## Crystals of space group R3m that contain tin: estimated Vickers hardness, longitudinal speed of sound and elastic constant C44

The table below covers 14 crystals of space group R3m that contain tin. For each one it gives the estimated Vickers hardness, longitudinal speed of sound and elastic constant C44 as I computed them with PET-OMAD-S in UPET 0.3.1.

| crystal | estimated Vickers hardness (GPa) | longitudinal speed of sound (km/s) | C44 (GPa) |
|---|---|---|---|
| Si7SnC8 | 23 | 10.18 | 124 |
| Si4SnC5 | 21 | 9.48 | 119 |
| SiGe4SnN8 | 24 | 8.30 | 132 |
| Ge2SnN4 | 20 | 7.42 | 125 |
| Si9Sn | 6 | 6.79 | 34 |
| Si7Sn | 6 | 6.58 | 33 |
| Si3Sn | 5 | 5.65 | 30 |
| Si5Ge4Sn | 6 | 5.43 | 32 |
| Si4Ge4SnC | 5 | 5.34 | 35 |
| Si7Ge3Sn4 | 4 | 4.73 | 20 |
| Si3Ge5Sn2 | 5 | 4.65 | 27 |
| Ge9Sn | 5 | 4.41 | 29 |
| Ge11Sn3 | 4 | 4.18 | 26 |
| Ge7Sn3 | 4 | 4.05 | 25 |

I get the highest elastic constant C44 for SiGe4SnN8, 132 GPa, and the lowest elastic constant C44 for Si7Ge3Sn4, 20 GPa. The elastic constant C44 and the estimated Vickers hardness follow each other fairly well: a higher elastic constant C44 mostly means a higher estimated Vickers hardness, with some exceptions. It doesn't hold for every pair. For Si4Ge4SnC I get an elastic constant C44 of 35 GPa and an estimated Vickers hardness of 5 GPa, for Si5Ge4Sn an elastic constant C44 of 32 GPa and an estimated Vickers hardness of 6 GPa, so Si4Ge4SnC has the higher elastic constant C44 but its estimated Vickers hardness is lower.